### Table of shear modulus, elastic constant C33 and minimum optical phonon frequency for crystals of space group P-4m2

This entry gives shear modulus, elastic constant C33 and minimum optical phonon frequency for 13 crystals of space group P-4m2. The values come from PET-OMAD-S calculations in UPET. The column for mean atomic mass is not computed. It is taken from the chemical formula.

<table>
<tr><th>crystal</th><th>mean atomic mass (u)</th><th>shear modulus (GPa)</th><th>C33 (GPa)</th><th>min. optical phonon at Γ (cm⁻¹)</th></tr>
<tr><td>Cd4Te3Se</td><td>113.9</td><td>13.69</td><td>52</td><td>32</td></tr>
<tr><td>Cd2TeSe</td><td>107.8</td><td>13.63</td><td>56</td><td>35</td></tr>
<tr><td>Ga3InSb4</td><td>101.4</td><td>23.53</td><td>67</td><td>39</td></tr>
<tr><td>Si5Ge6Sn</td><td>57.9</td><td>38.44</td><td>108</td><td>44</td></tr>
<tr><td>MgHgS2</td><td>72.3</td><td>15.99</td><td>63</td><td>52</td></tr>
<tr><td>CsKMgSe2</td><td>70.9</td><td>9.91</td><td>48</td><td>57</td></tr>
<tr><td>GaAl3As4</td><td>56.3</td><td>36.53</td><td>98</td><td>69</td></tr>
<tr><td>Al4Cu11Ag</td><td>57.2</td><td>47.80</td><td>162</td><td>70</td></tr>
<tr><td>In2PN</td><td>68.7</td><td>39.25</td><td>125</td><td>90</td></tr>
<tr><td>Zr2Al3In3</td><td>76.0</td><td>37.71</td><td>126</td><td>91</td></tr>
<tr><td>Al2SbP</td><td>51.7</td><td>33.40</td><td>96</td><td>93</td></tr>
<tr><td>TaNbC2</td><td>74.5</td><td>63.81</td><td>280</td><td>138</td></tr>
<tr><td>VSi5C6</td><td>22.0</td><td>121.33</td><td>349</td><td>146</td></tr>
</table>

The minimum optical phonon frequency of VSi5C6 is 146 cm⁻¹, the highest here. The minimum optical phonon frequency of Cd4Te3Se is 32 cm⁻¹, the lowest here. The minimum optical phonon frequency follows the elastic constant C33 in most cases. A higher elastic constant C33 tends to mean a higher minimum optical phonon frequency. Compare Ga3InSb4 with CsKMgSe2. Ga3InSb4 has the higher elastic constant C33 (67 GPa against 48 GPa), but its minimum optical phonon frequency is lower (39 cm⁻¹ against 57 cm⁻¹). A further case runs against the trend. Al4Cu11Ag has a higher elastic constant C33 than Al2SbP (162 GPa and 96 GPa). Even so, the minimum optical phonon frequency of Al4Cu11Ag is lower than that of Al2SbP (70 cm⁻¹ and 93 cm⁻¹). Crystals that contain selenium number 3. On average their minimum optical phonon frequency is 41 cm⁻¹. For the remaining crystals it is 83 cm⁻¹.